Given: the mean nearest-neighbour distance, surface energy and net spin moment per atom of 6 films with (110) faces that contain silicon, as calculated with PBEsol in VASP 6.6.1.

```
crystal         crystal structure   film  mean nearest-neighbour distance (Å)  surface energy (J/m²)  net moment per atom (μB)
CoMoSi(110)          half-Heusler  9.7 Å                               2.3104                    2.1                       0.0
CrCo2Si(110)              Heusler  3.9 Å                               2.3335                    2.4                       0.6
HfCoSi(110)          half-Heusler  6.1 Å                               2.3394                    2.0                       0.0
HfCoIrSi2(110)               Cmme  9.5 Å                               2.3477                    2.3                       0.0
VPtSi(110)           half-Heusler  6.1 Å                               2.4302                    2.0                       0.2
CdCoIrSi(110)                P4mm  6.0 Å                               2.4520                    1.9                       0.2
```

- The surface energy ranges from 1.9 J/m² for CdCoIrSi(110) to 2.4 J/m² for CrCo2Si(110).
- Crystals with a higher surface energy mostly have a smaller mean nearest-neighbour distance.
- CrCo2Si(110) and CoMoSi(110) go against it. Although the surface energy of CrCo2Si(110) (2.4 J/m²) is higher than that of CoMoSi(110) (2.1 J/m²), its mean nearest-neighbour distance (2.3335 Å) is larger than the 2.3104 Å of CoMoSi(110).